Effective electron mass, band gap and density for a set of crystals of space group Cm

Table entries give the effective electron mass, band gap and density for 18 crystals of space group Cm. These values come from PBE calculations carried out in VASP.

```
crystal        electron mass (mₑ)  band gap (eV)  density (g/cm³)
Ta3NbN4O4                   1.426           2.01             7.62
Mg5MnTe4Se2                 1.399           1.71             3.73
La3ScO6                     0.764           3.08             5.52
Cs4Sb3P3                    0.693           0.51             3.59
CaMgC4                      0.516           2.09             2.17
Y2ScBN4                     0.471           1.60             3.46
Al8In2As5P5                 0.349           1.18             3.50
HgPb3Se2S2                  0.336           0.49             6.41
Cs3K9Zn2Se8                 0.279           1.67             3.21
Mg4ZnCdO6                   0.247           0.34             3.81
MgPb4Se2S3                  0.226           0.71             6.91
Al7InP4N4                   0.222           0.35             3.21
ScGaInN3                    0.201           1.53             5.35
Sc2Ga3InN6                  0.162           1.11             5.95
Cu3I2Br                     0.155           0.80             5.46
ZnGa2Cd2GeO8                0.148           0.58             6.12
Al3GaIn2P3N3                0.146           0.83             4.23
Zn2Cd3Te2Se2S               0.067           0.38             5.30
```

No clear trend connects the density with the effective electron mass here. La3ScO6 and Cu3I2Br have nearly the same density, at 5.52 g/cm³ and 5.46 g/cm³. Their effective electron masses, however, differ clearly: 0.764 mₑ and 0.155 mₑ. The density ranges from 2.17 g/cm³ for CaMgC4 to 7.62 g/cm³ for Ta3NbN4O4.

Measured band gaps are usually larger than those calculated with PBE.